# Calculated mean nearest-neighbour distance, elastic constant C13 and elastic constant C44 of crystals that contain niobium

The table lists the mean nearest-neighbour distance, elastic constant C13 and elastic constant C44 of 8 crystals that contain niobium, as calculated with MACE-MPA-0 in MACE.

```
crystal    structure  mean nearest-neighbour distance (Å)  C13 (GPa)  C44 (GPa)
NbAl5           R-3c                               2.7420         76      84.30
NbAlMo          P3m1                               2.7317        138      43.61
Hf3Nb3Si2        R32                               2.6641        129      83.21
Ta2NbN3          R32                               2.2236        244     124.77
Ta3Nb3CN2       P3m1                               2.1742        198      51.52
NbCr3N4       P4/mmm                               2.0416         70      24.76
NbRuN2           P-6                               2.0355        154      26.40
Zr2HfNbO8        I-4                               2.0256         98      11.98
```

- Crystals with a higher elastic constant C44 tend to have a larger mean nearest-neighbour distance as well.
- An exception is found for Ta2NbN3 and NbAlMo: the elastic constant C44 of Ta2NbN3 is higher (124.77 GPa against 43.61 GPa), yet its mean nearest-neighbour distance is smaller (2.2236 Å against 2.7317 Å).
- For Ta2NbN3, an elastic constant C44 of 124.77 GPa is calculated, which is the highest in the table. The lowest elastic constant C44 is that of Zr2HfNbO8, 11.98 GPa.